**Calculated minimum direct gap, volume per atom and density for crystals that contain silver**

For 10 crystals that contain silver I calculated the minimum direct gap, volume per atom and density with vdW-DF3-opt2 in Quantum ESPRESSO. The results are in the table that follows. Unlike the calculated columns, the mean atomic mass needs nothing beyond the formula.

| crystal | mean atomic mass (u) | minimum direct gap (eV) | volume per atom (Å³) | density (g/cm³) |
|---|---|---|---|---|
| BeAg2GeS4 (I-42m) | 53.20 | 0.580 | 19.53 | 4.52 |
| AgGaS2 (I-42d) | 60.43 | 0.842 | 21.53 | 4.66 |
| BeAg2SnS4 (I-42m) | 58.96 | 0.220 | 20.93 | 4.68 |
| Zn2AlAgSe4 (I-42m) | 72.69 | 1.048 | 23.49 | 5.14 |
| HfBeAg2S4 (I-42m) | 66.44 | 1.856 | 20.87 | 5.29 |
| ScAgO2 (P6_3/mmc) | 46.21 | 2.638 | 13.78 | 5.57 |
| CdAg2SiTe4 (I-42m) | 108.33 | 0.159 | 31.23 | 5.76 |
| AlAgO2 (P6_3/mmc) | 41.71 | 2.527 | 11.18 | 6.19 |
| AgNbO3 (P4mm) | 49.75 | 1.702 | 12.59 | 6.56 |
| InAgO2 (P6_3/mmc) | 63.67 | 0.958 | 14.88 | 7.10 |

The minimum direct gap ranges from 0.159 eV for CdAg2SiTe4 to 2.638 eV for ScAgO2. Minimum direct gap and volume per atom broadly move in opposite directions. Most crystals with a larger minimum direct gap have a smaller volume per atom. An example against the trend: Zn2AlAgSe4 has a larger minimum direct gap than BeAg2GeS4, 1.048 eV compared with 0.580 eV, and still a larger volume per atom, 23.49 Å³ compared with 19.53 Å³. The 4 crystals that contain oxygen have a mean minimum direct gap of 1.956 eV. For the others the mean is 0.784 eV.

Some of these crystals exist only on paper, and calculations like these do not show which of them can be made.